Listed below are 15 zinc vacancies with their maximum gap near the Fermi level and maximum atomic spin moment. All values were computed with r2SCAN using GPAW 26.7.0.

| crystal | crystal structure | defect | max. gap near the Fermi level (eV) | max. spin moment of an atom (μB) |
|---|---|---|---|---|
| ZnSiO3 | R32 | Zn vacancy, cell of 39 atoms | 3.97 | 0.170 |
| Zn2Sn3O8 | P6_3mc | Zn vacancy (4-fold site), cell of 25 atoms | 1.74 | 0.341 |
| MgZn2O3 | P-3m1 | Zn vacancy, cell of 23 atoms | 2.81 | 0.205 |
| Zn2Ni3O8 | P6_3mc | Zn vacancy (4-fold site), cell of 25 atoms | 0.22 | 0.308 |
| ZnN2O6 | Pa-3 | Zn vacancy, cell of 35 atoms | 3.66 | 0.085 |
| MgZn4O5 | Cm | Zn vacancy (site 3 of 4), cell of 29 atoms | 1.77 | 0.197 |
| Na2Zn2O3 | P2_1/c | Zn vacancy, cell of 27 atoms | 1.77 | 0.236 |
| MgZn7O8 | Cm | Zn vacancy (site 1 of 5), cell of 31 atoms | 1.47 | 0.271 |
| ZnSiCl6 | R-3 | Zn vacancy, cell of 31 atoms | 3.11 | 0.076 |
| ZnO | rock salt | Zn vacancy, cell of 31 atoms | 1.56 | 0.092 |
| Ba2ZnWO6 | Fm-3m | Zn vacancy, cell of 39 atoms | 3.34 | 0.123 |
| Zn3TeO6 | R3 | Zn vacancy (site 3 of 3), cell of 39 atoms | 1.97 | 0.104 |
| Mg2Zn3O5 | Cm | Zn vacancy (site 2 of 3), cell of 29 atoms | 2.20 | 0.216 |
| MgZn5O6 | C222 | Zn vacancy (site 3 of 3), cell of 23 atoms | 1.49 | 0.271 |
| MgZnO2 | P3m1 | Zn vacancy, cell of 35 atoms | 2.44 | 0.212 |

A larger maximum atomic spin moment mostly goes with a smaller maximum gap near the Fermi level in these crystals. The trend does not hold for the Zn vacancy in MgZnO2 relative to the Zn vacancy in ZnO: maximum atomic spin moment 0.212 μB against 0.092 μB, maximum gap near the Fermi level 2.44 eV against 1.56 eV. The crystal with the larger maximum atomic spin moment thus has the larger maximum gap near the Fermi level. Comparison of the Zn vacancy in ZnSiO3 with the Zn vacancy in ZnSiCl6 gives a further exception. For maximum atomic spin moment, the Zn vacancy in ZnSiO3 gives 0.170 μB and the Zn vacancy in ZnSiCl6 gives 0.076 μB, so the Zn vacancy in ZnSiO3 has the larger maximum atomic spin moment. For maximum gap near the Fermi level, the Zn vacancy in ZnSiO3 gives 3.97 eV and the Zn vacancy in ZnSiCl6 gives 3.11 eV, so the maximum gap near the Fermi level of the Zn vacancy in ZnSiO3 is larger. The maximum atomic spin moment is largest for the Zn vacancy in Zn2Sn3O8 and smallest for the Zn vacancy in ZnSiCl6, at 0.341 μB and 0.076 μB respectively.